Bulk modulus, heat capacity at 300 K and lattice parameter a of crystals with the fluorite structure

Ran 12 crystals with the fluorite structure in UPET 0.3.1 with PET-OMAD-S. The table lists the resulting bulk modulus, heat capacity at 300 K and lattice parameter a. The mean atomic mass column comes from the formula, not from the calculations.

| crystal | bulk modulus (GPa) | isobaric heat capacity at 300 K (J/(K·mol of atoms)) | mean atomic mass (u) | a (Å) |
|---|---|---|---|---|
| PtGe2 | 126 | 25 | 113 | 5.9970 |
| SrBr2 | 30 | 26 | 82 | 7.3049 |
| HgF2 | 105 | 25 | 80 | 5.5342 |
| BaCl2 | 32 | 26 | 69 | 7.2465 |
| LuH2 | 109 | 10 | 59 | 4.9704 |
| SrCl2 | 37 | 25 | 53 | 6.9076 |
| CdF2 | 106 | 23 | 50 | 5.3903 |
| BaH2 | 31 | 16 | 46 | 6.2377 |
| SrF2 | 74 | 23 | 42 | 5.7572 |
| CoSi2 | 194 | 21 | 38 | 5.3131 |
| CaCl2 | 43 | 25 | 37 | 6.6222 |
| CaH2 | 46 | 13 | 14 | 5.3476 |

Trend: higher bulk modulus, smaller lattice parameter a. It holds for most rows, not all. Not all pairs follow. For PtGe2, bulk modulus is 126 GPa and lattice parameter a is 5.9970 Å. For CaH2, bulk modulus is 46 GPa and lattice parameter a is 5.3476 Å. So the higher bulk modulus comes with the larger lattice parameter a here. SrF2 74 GPa, SrCl2 37 GPa, SrBr2 30 GPa. Going down the group, bulk modulus decreases each time. 3 crystals contain chlorine. Their mean bulk modulus is 37 GPa. The others average 91 GPa. Largest value of bulk modulus is for CoSi2 (194 GPa). Smallest is for SrBr2 (30 GPa).